**Mean nearest-neighbour distance, density of states near the Fermi level and work function computed for films that contain titanium**

The table lists mean nearest-neighbour distance, density of states near the Fermi level and work function for 15 films that contain titanium, calculated with LDA in GPAW.

| crystal | crystal structure | film | mean nearest-neighbour distance (Å) | DOS within 0.2 eV of the Fermi level (states/eV per atom) | work function (eV) |
|---|---|---|---|---|---|
| ZrTiN2(110) | P4/mmm | 8.8 Å | 2.08 | 0.44 | 2.6 |
| Ti2W7(001) | – | 14 Å, Ti at the surface | 2.69 | 0.82 | 3.7 |
| TiO(10-10) | P-62m | 11.4 Å | 1.99 | 0.58 | 3.9 |
| TiCu(110) | P4/mmm | 7.4 Å | 2.56 | 1.52 | 4.1 |
| TiSi(010) | Pnma | 7.2 Å | 2.42 | 0.69 | 4.2 |
| ZrTiSi2(010) | P2_1/m | 3.7 Å | 2.50 | 0.75 | 4.3 |
| Ti2Ag(001) | I4/mmm | 11.8 Å | 2.79 | 1.60 | 4.3 |
| HfTiSi3Ge(100) | C2 | 6.4 Å | 2.54 | 0.57 | 4.4 |
| TiMoSi4(110) | F222 | 4.0 Å | 2.52 | 0.61 | 4.5 |
| TiNbO4(010) | Cmmm | 13.4 Å | 1.93 | 0.57 | 4.5 |
| YTi2Ga4(101) | I4/mmm | 8.3 Å | 2.61 | 0.78 | 4.6 |
| TiSiGe(010) | – | 8 Å, Ge at the surface | 2.52 | 0.55 | 4.7 |
| TiMo(110) | – | 9 Å, Ti at the surface | 2.59 | 1.57 | 4.8 |
| TiRu(110) | CsCl type | 8.6 Å | 2.55 | 0.73 | 4.8 |
| TiVSi4(001) | P2/c | 11.5 Å | 2.43 | 0.54 | 4.9 |

The highest density of states near the Fermi level in the table belongs to Ti2Ag(001) (1.60 states/eV per atom), the lowest to ZrTiN2(110) (0.44 states/eV per atom). Crystals with a larger mean nearest-neighbour distance mostly have a higher density of states near the Fermi level as well. HfTiSi3Ge(100) and TiSi(010) deviate from this tendency. HfTiSi3Ge(100) has the larger mean nearest-neighbour distance of the two (2.54 Å against 2.42 Å), yet its density of states near the Fermi level is lower than that of TiSi(010) (0.57 states/eV per atom against 0.69 states/eV per atom). Another exception occurs for TiSiGe(010) relative to TiO(10-10). Mean nearest-neighbour distance: 2.52 Å for TiSiGe(010), 1.99 Å for TiO(10-10), so the mean nearest-neighbour distance of TiSiGe(010) is larger. Density of states near the Fermi level: 0.55 states/eV per atom for TiSiGe(010), 0.58 states/eV per atom for TiO(10-10), so the density of states near the Fermi level of TiSiGe(010) is lower. TiCu(110) and TiRu(110) have nearly the same mean nearest-neighbour distance (2.56 Å and 2.55 Å) but clearly different densities of states near the Fermi level (1.52 states/eV per atom and 0.73 states/eV per atom).